This table holds the calculated effective hole mass and mean nearest-neighbour distance of 8 crystals that contain aluminium. The calculations were done in GPAW at the PBEsol level.

```
crystal         structure  hole mass (mₑ)  mean nearest-neighbour distance (Å)
BaTiAl2O6          P4/mmm             1.7                                 1.99
BaZrAl2O6             R32             1.0                                 2.00
SrTiAl2O6           I-42m             1.0                                 1.96
Al5BN6               P31m             0.7                                 1.76
Al5Ga2InSb2As6         Pm             0.3                                 2.49
Zn2AlCuTe4           Ama2             0.2                                 2.56
Al3In4As7              C2             0.1                                 2.52
Al2Ga3Sb4As            Cm             0.1                                 2.58
```

Compare BaTiAl2O6 and SrTiAl2O6: with a mean nearest-neighbour distance of 1.99 Å and 1.96 Å, they are very close, yet the effective hole mass is 1.7 mₑ for one and 1.0 mₑ for the other. On the whole, a larger mean nearest-neighbour distance tends to come with a smaller effective hole mass. This does not hold for BaTiAl2O6 and Al5BN6. The mean nearest-neighbour distance of BaTiAl2O6 is larger (1.99 Å against 1.76 Å), but its effective hole mass of 1.7 mₑ is larger than the 0.7 mₑ of Al5BN6. If you take only the 3 crystals that contain oxygen, the mean effective hole mass is 1.2 mₑ, compared with 0.3 mₑ for the rest.